# Results for crystals of three elements: density of states near the Fermi level and net spin moment per atom

The density of states near the Fermi level and net spin moment per atom in this table rest on calculations with LDA in SIESTA and cover 11 crystals of three elements. A separate method, PBEsol, supplies the relaxed crystal structures used here. The mean atomic mass listed here derives from the formula and needs no calculation.

| crystal | structure | mean atomic mass (u) | DOS within 0.2 eV of the Fermi level (states/eV per atom) | net moment per atom (μB) |
|---|---|---|---|---|
| CoMoSi | half-Heusler | 61 | 1.6 | 0.000 |
| Co2Pd4Si3 | Amm2 | 70 | 0.7 | 0.000 |
| RuWO5 | I4mm | 52 | 0.7 | 0.001 |
| CoRu3Mo3 | R3m | 93 | 1.2 | 0.080 |
| Zr2VN3 | Immm | 46 | 0.6 | 0.144 |
| CoCu6Pt | P4/mmm | 79 | 0.8 | 0.169 |
| Al2Co2Ag | R-3m | 56 | 0.9 | 0.439 |
| FeNi3Pt4 | P4mm | 127 | 1.3 | 0.720 |
| Mn3Cu5Ag2 | P4/mmm | 70 | 0.6 | 1.073 |
| Co6PdRu | Pmm2 | 70 | 1.2 | 1.142 |
| Fe4Co4N | I4/mmm | 53 | 1.1 | 1.678 |

A similar mean atomic mass does not mean a similar net spin moment per atom: RuWO5 has 52 u and 0.001 μB, Fe4Co4N has 53 u and 1.678 μB. No clear pattern connects the mean atomic masses in this table with the net spin moments per atom.